Computed density, formation energy and mean nearest-neighbour distance for crystals of space group P3m1

Below are 7 crystals of space group P3m1 with their density, formation energy and mean nearest-neighbour distance. The values come from calculations with PBE, run in VASP. Unlike the other values, the mean atomic mass follows directly from the formula.

```
crystal       density (g/cm³)  formation energy (eV/atom)  mean atomic mass (u)  mean nearest-neighbour distance (Å)
HgPd5                   12.44                       0.035                 122.1                               2.7972
GaInBiP                  5.94                       0.035                 106.1                               2.6275
Si5Ge3                   3.45                       0.031                  44.8                               2.4005
ZnHg2PbTe2S2             6.51                      −0.225                 124.1                               2.6695
Al3Ga3SbAs5              4.40                      −0.335                  65.5                               2.5072
Zn3Hg3Sn2S8              5.21                      −0.342                  80.7                               2.4909
BaGaSnH                  5.50                      −0.517                  81.7                               2.2347
```

Most pairs of crystals follow one pattern. The one with the higher formation energy also has the larger mean nearest-neighbour distance. Si5Ge3 and Al3Ga3SbAs5 go against this. The formation energy of Si5Ge3 is higher, 0.031 eV/atom against −0.335 eV/atom. Yet its mean nearest-neighbour distance is smaller, 2.4005 Å against 2.5072 Å.